The 6 crystals of space group Pm that contain sulfur in the table below are compared by their band gap, lattice parameter b, effective hole mass and lattice parameter a. Every entry is a calculated value, obtained with GFN1-xTB as implemented in tblite.

| crystal | band gap (eV) | b (Å) | hole mass (mₑ) | a (Å) |
|---|---|---|---|---|
| W2Mo2Se5S3 | 1.28 | 3.2822 | 1.1 | 5.68 |
| W4Se7S | 1.34 | 3.2710 | 0.8 | 5.66 |
| W2Mo2Se3S5 | 1.38 | 3.2587 | 1.0 | 5.64 |
| WMoS4 | 1.43 | 3.2280 | 0.8 | 5.60 |
| W4Se5S3 | 1.45 | 3.2476 | 0.7 | 5.62 |
| W4SeS7 | 1.72 | 3.2089 | 0.7 | 5.55 |

Every crystal holds the same place in the table whether it is ordered by lattice parameter a or by lattice parameter b. The spread in lattice parameter a is bounded by W4SeS7, at 5.55 Å, and W2Mo2Se5S3, at 5.68 Å.